Computed Young's modulus and Poisson's ratio of crystals that contain tantalum

Gathered in the table are 10 crystals that contain tantalum, together with their Young's modulus and Poisson's ratio as calculated with UPET 0.3.1 using PET-OMAD-S.

```
crystal	structure	Young's modulus (GPa)	Poisson's ratio
TaNbC2	Pm	312.9	0.30
TaNbP2	Cm	255.8	0.27
Ta2NbC3	C2/m	384.7	0.28
TaNbW12	Cmmm	282.7	0.33
Ta2ReMoP4	Pmm2	280.1	0.28
Ta2Si	I4/mcm	235.7	0.30
TaNbBi2	Imm2	115.6	0.34
ScTaMo2	P2/m	146.0	0.35
TiTaC2	P4/mmm	423.9	0.24
TaNb3C2N2	I4/mmm	401.1	0.28
```

The data suggest that the Young's modulus is generally lower in crystals whose Poisson's ratio is higher. One pair that goes against it is TaNbC2 and TaNbP2. Although TaNbC2 has the higher Poisson's ratio, 0.30 compared with 0.27, its Young's modulus of 312.9 GPa is higher than the 255.8 GPa of TaNbP2. The highest Poisson's ratio in the set belongs to ScTaMo2 (0.35), and the lowest to TiTaC2 (0.24). For the 4 crystals that contain carbon, the mean Poisson's ratio comes to 0.28, and for the remaining crystals to 0.31.